**Effective electron mass, band gap and effective hole mass of crystals that contain arsenic**

We run PBE calculations in GPAW with local orbitals on 9 crystals that contain arsenic and collect their effective electron mass, band gap and effective hole mass in the table below. The geometry comes from another method: we relax each crystal structure with PBEsol before computing anything else.

\begin{tabular}{lrrr}
\hline
crystal & electron mass (mₑ) & band gap (eV) & hole mass (mₑ) \\
\hline
Al4AsP3 (P-4m2) & 0.303 & 1.41 & 0.322 \\
TaPb2AsO6 (Amm2) & 0.419 & 0.83 & 0.353 \\
TaCu3As2I2 (Cc) & 1.341 & 0.45 & 0.582 \\
Al2In2AsP3 (Pm) & 0.322 & 1.06 & 0.220 \\
Al3Ga4InAs8 (R3m) & 0.051 & 0.62 & 0.123 \\
ScAlIn2As4 (P3m1) & 0.083 & 0.60 & 0.208 \\
ZrCoAs (half-Heusler) & 2.242 & 1.24 & 1.194 \\
Ga2In2AsP3 (Pm) & 0.057 & 0.32 & 0.122 \\
Fe4Sb3AsS4 (P1) & 1.008 & 0.57 & 1.000 \\
\hline
\end{tabular}

If we compare any two crystals, the one with the larger effective electron mass most often has the larger effective hole mass as well. One exception shows up with TaCu3As2I2 and Fe4Sb3AsS4: TaCu3As2I2 has the larger effective electron mass (1.341 mₑ against 1.008 mₑ), and still its effective hole mass is smaller, 0.582 mₑ against 1.000 mₑ. Of all these crystals, Al3Ga4InAs8 shows the smallest effective electron mass at 0.051 mₑ, while ZrCoAs reaches 2.242 mₑ, the largest effective electron mass here. If we split the table, the 4 crystals that contain indium average 0.128 mₑ in effective electron mass, while the rest average 1.063 mₑ.